**Calculated mean nearest-neighbour distances for crystals that contain silicon**

For 13 crystals that contain silicon, we calculated the mean nearest-neighbour distances with PBEsol, running GPAW. Here is what came out. We did not calculate the mean atomic mass. It is simply worked out from the formula.

| crystal | mean atomic mass (u) | mean nearest-neighbour distance (Å) |
|---|---|---|
| TiSiO4 (Cmcm) | 23.32 | 1.6790 |
| Si6GeSnO16 (C2/m) | 25.66 | 1.7979 |
| Cu2HgSiO4 (Pmn2_1) | 52.47 | 1.8127 |
| Si4GeC5 (R3m) | 24.50 | 1.8979 |
| SnGeSiC (Pm) | 57.86 | 2.0964 |
| Si2Ge5C (P3m1) | 53.92 | 2.2600 |
| Si4GeSn (Cm) | 50.61 | 2.3955 |
| Si3Ge5Sn2 (R3m) | 68.48 | 2.4471 |
| Si5Sn3 (P3m1) | 62.07 | 2.4489 |
| Si3GeSn2 (I-4m2) | 65.72 | 2.5140 |
| HfTiTa2Si8 (Cm) | 67.74 | 2.5142 |
| SiPbAs2 (R3m) | 96.28 | 2.5344 |
| Y3SiGeF (P-4m2) | 64.41 | 2.5901 |

As a rough rule here, the higher the mean atomic mass, the larger the mean nearest-neighbour distance. Si3Ge5Sn2 and Y3SiGeF go against this. The mean atomic mass of Si3Ge5Sn2 is higher (68.48 u versus 64.41 u), but its mean nearest-neighbour distance, 2.4471 Å, is smaller than the 2.5901 Å of Y3SiGeF. Likewise, SnGeSiC has a higher mean atomic mass than Si4GeSn (57.86 u and 50.61 u), while its mean nearest-neighbour distance is smaller, with 2.0964 Å for SnGeSiC and 2.3955 Å for Si4GeSn. At the top end of the mean nearest-neighbour distance column is Y3SiGeF (2.5901 Å), and at the bottom end is TiSiO4 (1.6790 Å).